Formation energy and volume per atom of crystals that contain lutetium

This table covers 9 crystals that contain lutetium. For each, the formation energy and volume per atom were computed with PBEsol. GPAW was used.

```
crystal,formation energy (eV/atom),volume per atom (Å³)
CaLu2CrO6 (R-3),-2.8870,12.4
LaLuNb2S8 (I-4),-1.2709,22.6
LuS (NiAs type),-1.8602,19.2
LuScSi2O7 (C2),-3.2146,12.0
LaLuRu6Si4 (P6/mmm),-0.6158,16.0
LiLu4AlS8 (F-43m),-1.7998,22.1
LuMgNO (P4/mmm),-2.2216,11.8
LuTiRu2 (Heusler),-0.4831,15.8
CsLu2AsC (P4mm),-0.3420,31.6
```

The volume per atom and the formation energy tend to rise together. A larger volume per atom is mostly found with a higher formation energy. One exception is LiLu4AlS8 compared with LuTiRu2: LiLu4AlS8 has the larger volume per atom of the two (22.1 Å³ against 15.8 Å³), yet its formation energy is lower (-1.7998 eV/atom against -0.4831 eV/atom). Of all entries, the volume per atom of CsLu2AsC is largest (31.6 Å³). That of LuMgNO is smallest (11.8 Å³).

It cannot be concluded from calculations of this kind that every crystal listed can be made. Some of them exist only on paper.